**Results for crystals that contain gallium: formation energy, mean nearest-neighbour distance and band gap**

Listed below are 7 crystals that contain gallium with their formation energy, mean nearest-neighbour distance and band gap. All values were computed with r2SCAN using VASP.

| crystal | structure | formation energy (eV/atom) | mean nearest-neighbour distance (Å) | band gap (eV) |
|---|---|---|---|---|
| GaBi | CsCl type | 0.2488 | 3.200 | 0.000 |
| Ta3Ga | Cmmm | -0.1053 | 2.775 | 0.000 |
| LaGa2 | P6/mmm | -0.8298 | 2.767 | 0.000 |
| ScGaBN3 | P-3m1 | -0.3669 | 1.828 | 0.899 |
| AlGa3TlP5 | R3m | -0.3919 | 2.378 | 0.984 |
| Sc2AlGa3N6 | P2/m | -1.0059 | 2.123 | 1.096 |
| MgAlGaO4 | R3m | -2.6580 | 1.924 | 3.680 |

Of all entries, GaBi has the highest formation energy, at 0.2488 eV/atom. MgAlGaO4 has the lowest, at -2.6580 eV/atom. Where the formation energy is higher, the band gap is mostly smaller. Compare ScGaBN3 and LaGa2. The formation energy is higher for ScGaBN3 (-0.3669 eV/atom) than for LaGa2 (-0.8298 eV/atom), while the band gap is larger for ScGaBN3 (0.899 eV) than for LaGa2 (0.000 eV). For the 3 entries that contain aluminium, the mean formation energy comes to -1.3519 eV/atom. For the rest it is -0.2633 eV/atom.